### Films that contain nickel compared by surface energy and mean nearest-neighbour distance

For 8 films that contain nickel, the surface energy and mean nearest-neighbour distance given here were calculated with MACE-MPA-0, using MACE.

```
crystal         crystal structure    film  surface energy (J/m²)  mean nearest-neighbour distance (Å)
NiB(001)                     Cmcm   6.0 Å                   2.72                                 1.94
FeNiB2(010)                  Amm2   7.3 Å                   2.67                                 1.93
Ta2Ni3(110)                P4/nmm   6.6 Å                   1.98                                 2.54
Al4Ni3Pt(100)                Cmmm  11.6 Å                   1.93                                 2.49
CoNiSi4(110)             I4_1/amd   3.8 Å                   1.47                                 2.31
Al3Ni(11-20)                 R-3m   8.6 Å                   1.18                                 2.50
In2Ni3Sb2(010)                 Cm  10.2 Å                   0.86                                 2.57
NiSb2(010)                   Pnnm  15.9 Å                   0.60                                 2.54
```

For most pairs of crystals in the table, the one with the larger mean nearest-neighbour distance has the lower surface energy. An exception is Ta2Ni3(110) compared with CoNiSi4(110): its mean nearest-neighbour distance is larger, 2.54 Å against 2.31 Å, yet its surface energy, 1.98 J/m², is higher than the 1.47 J/m² of CoNiSi4(110). At the upper end of the surface energy values stands NiB(001), with 2.72 J/m². At the lower end stands NiSb2(010), with 0.60 J/m².